For 12 crystals of space group R-3 that contain oxygen, the lattice parameter a, effective hole mass and minimum optical phonon frequency were calculated with PBE using the unnamed plane-wave code. The results are tabulated below.

```json
[
  {"crystal": "Li2NbVO6", "a (Å)": 5.14, "hole mass (mₑ)": 1.8, "min. optical phonon at Γ (cm⁻¹)": -352.96},
  {"crystal": "La2ScFeO6", "a (Å)": 5.73, "hole mass (mₑ)": 1.2, "min. optical phonon at Γ (cm⁻¹)": -34.47},
  {"crystal": "Lu4Ti3O12", "a (Å)": 5.40, "hole mass (mₑ)": 0.9, "min. optical phonon at Γ (cm⁻¹)": 45.45},
  {"crystal": "Li2TaAsO6", "a (Å)": 5.06, "hole mass (mₑ)": 2.6, "min. optical phonon at Γ (cm⁻¹)": 66.72},
  {"crystal": "Na2TaAsO6", "a (Å)": 5.36, "hole mass (mₑ)": 2.2, "min. optical phonon at Γ (cm⁻¹)": 70.67},
  {"crystal": "TaAg2AsO6", "a (Å)": 5.41, "hole mass (mₑ)": 1.9, "min. optical phonon at Γ (cm⁻¹)": 81.56},
  {"crystal": "FeAgC2O6", "a (Å)": 4.84, "hole mass (mₑ)": 2.3, "min. optical phonon at Γ (cm⁻¹)": 92.34},
  {"crystal": "Li2NbSbO6", "a (Å)": 5.20, "hole mass (mₑ)": 2.3, "min. optical phonon at Γ (cm⁻¹)": 105.28},
  {"crystal": "Li2NbBiO6", "a (Å)": 5.27, "hole mass (mₑ)": 2.2, "min. optical phonon at Γ (cm⁻¹)": 112.71},
  {"crystal": "SrSnB2O6", "a (Å)": 4.99, "hole mass (mₑ)": 2.8, "min. optical phonon at Γ (cm⁻¹)": 114.20},
  {"crystal": "MgSnO3", "a (Å)": 5.33, "hole mass (mₑ)": 1.9, "min. optical phonon at Γ (cm⁻¹)": 147.61},
  {"crystal": "CaSnB2O6", "a (Å)": 4.91, "hole mass (mₑ)": 2.6, "min. optical phonon at Γ (cm⁻¹)": 163.49}
]
```

The table showed a tendency for the effective hole mass to be smaller in crystals whose lattice parameter a was larger. Na2TaAsO6 and Li2NbVO6 were one exception. Although Na2TaAsO6 had the larger lattice parameter a (5.36 Å, against 5.14 Å for Li2NbVO6), its effective hole mass of 2.2 mₑ was larger than the 1.8 mₑ of Li2NbVO6. The comparison of Li2TaAsO6 with FeAgC2O6 likewise gave an exception. With 5.06 Å, Li2TaAsO6 had the larger lattice parameter a (4.84 Å for FeAgC2O6), but its effective hole mass (2.6 mₑ) was larger than that of FeAgC2O6 (2.3 mₑ).

A negative frequency in the phonon table stood for an imaginary frequency, which meant that the structure was not stable in this form.